Crystals that contain indium: bulk modulus, elastic constant C11 and longitudinal speed of sound

The table lists 8 crystals that contain indium with their bulk modulus, elastic constant C11 and longitudinal speed of sound. All values come from r2SCAN calculations run in the unnamed code.

| crystal | bulk modulus (GPa) | C11 (GPa) | longitudinal speed of sound (km/s) |
|---|---|---|---|
| GaInCdTe4 (I-4) | 28.1 | 41.62 | 2.984 |
| GaInSbP (R3m) | 60.1 | 113.37 | 4.540 |
| GaIn2As3 (P3m1) | 60.6 | 108.15 | 4.365 |
| GaInP2 (P-4m2) | 76.7 | 142.32 | 5.490 |
| AlIn3N4 (P3m1) | 153.1 | 239.21 | 6.201 |
| GaIn2BiO6 (R3) | 169.1 | 280.67 | 5.619 |
| YIn2N3 (P-3m1) | 176.8 | 334.55 | 6.377 |
| TiInO3 (cubic perovskite) | 195.0 | 316.91 | 7.057 |

The bulk modulus and the longitudinal speed of sound tend to move together. A higher bulk modulus usually comes with a higher longitudinal speed of sound. There can be exceptions. Compare GaIn2As3 with GaInSbP. The bulk modulus is 60.6 GPa for GaIn2As3 and 60.1 GPa for GaInSbP. The longitudinal speed of sound is 4.365 km/s for GaIn2As3 and 4.540 km/s for GaInSbP. So here the trend breaks, since the longitudinal speed of sound of GaIn2As3 is lower. Now split the table. 5 crystals contain gallium. Their mean bulk modulus is 78.9 GPa. The others average 175.0 GPa.